Calculated elastic constant C33, Young's modulus and formation energy for crystals of three elements

The table lists 9 crystals of three elements with their elastic constant C33, Young's modulus and formation energy. Every value comes from my PET-OMat-S calculations in UPET 0.3.1.

| crystal | structure | C33 (GPa) | Young's modulus (GPa) | formation energy (eV/atom) |
|---|---|---|---|---|
| ZrHf3N4 | I4/mmm | 513 | 342.71 | −1.81 |
| Sr2PCl | R-3m | 42 | 43.96 | −1.75 |
| HfMoN2 | P3m1 | 570 | 374.45 | −0.89 |
| Al4GaP5 | R3m | 163 | 120.19 | −0.59 |
| Cr5W2N7 | P-6m2 | 719 | 401.83 | −0.46 |
| RuWSi | P-62m | 372 | 298.25 | −0.24 |
| NaLaCu10 | P6/mmm | 166 | 97.26 | −0.05 |
| Ni6PdPt | P4/mmm | 268 | 221.78 | −0.03 |
| CoCu2Ag | P3m1 | 213 | 122.22 | 0.22 |

In this table, Young's modulus does not follow formation energy in any consistent direction. Of all the crystals here, CoCu2Ag has the highest formation energy, 0.22 eV/atom, and ZrHf3N4 the lowest formation energy, −1.81 eV/atom. The 3 crystals that contain nitrogen have a mean formation energy of −1.05 eV/atom. For the others it is −0.41 eV/atom.